The distance to the site's neighbours and density of states near the Fermi level of 8 point defects in crystals that contain scandium were calculated with HSE06 in the unnamed code, and the results are collected in the following table.

| crystal | crystal structure | defect | mean distance to neighbours (Å) | DOS within 0.4 eV of the Fermi level (states/eV per atom) |
|---|---|---|---|---|
| Y4ScAs5 | I4/m | Ti-doped, cell of 40 atoms | 2.721 | 0.108 |
| ScS | rock salt | 12.5% Se | 2.787 | 0.356 |
| ScZr3Co8 | R3m | Ti-doped, cell of 48 atoms | 2.801 | 0.780 |
| Sc2BiP | P6_3/mmc | As-doped, cell of 32 atoms | 2.821 | 0.245 |
| Sc4Ge3 | I-43d | 16.7% Sn | 2.958 | 0.385 |
| ScInCu | P6_3/mmc | Nb-doped, cell of 36 atoms | 3.031 | 0.438 |
| Sc3InN | Pm-3m | Ga-doped, cell of 35 atoms | 3.108 | 0.386 |
| Sc9ZrIn2 | P4/mmm | 11.1% Hf | 3.177 | 0.912 |

A higher density of states near the Fermi level is, for most entries, accompanied by a larger distance to the site's neighbours. Compared with Sc4Ge3 with 16.7% Sn, Ti-doped ScZr3Co8 combines a higher density of states near the Fermi level (0.780 states/eV per atom versus 0.385 states/eV per atom) with a smaller distance to the site's neighbours (2.801 Å versus 2.958 Å), contrary to the tendency stated above. Sc9ZrIn2 with 11.1% Hf and Ti-doped Y4ScAs5 mark the two ends of the density of states near the Fermi level range, at 0.912 states/eV per atom and 0.108 states/eV per atom respectively.